Maximum atomic spin moments of crystals that contain cadmium

Calculated values, revTPSS in VASP: maximum atomic spin moments for 7 crystals that contain cadmium, one row per crystal. The crystal structures had been relaxed with PBEsol before these calculations. Unlike the other columns, the mean atomic mass is not computed but read off the formula.

```
crystal             max. spin moment of an atom (μB)  mean atomic mass (u)
MnCdCoSi (P4mm)                                2.514                 63.59
Cd5CuO6 (P31m)                                 0.611                 60.13
MnCdTeSe (R3m)                                 4.315                 93.48
Mg2CdFeO4 (P4/mmm)                             3.179                 35.11
CeIn3Cd2Rh (P-4m2)                             0.751                116.04
CdCoSn2O6 (R3)                                 2.616                 50.48
MnCdSe2 (Cm)                                   4.187                 81.32
```

The maximum atomic spin moment of MnCdTeSe, 4.315 μB, is the largest maximum atomic spin moment here, while that of Cd5CuO6, 0.611 μB, is the smallest maximum atomic spin moment. There is no clear trend linking the maximum atomic spin moment to the mean atomic mass across these rows. The 3 crystals that contain manganese have a mean maximum atomic spin moment of 3.672 μB, the others one of 1.789 μB.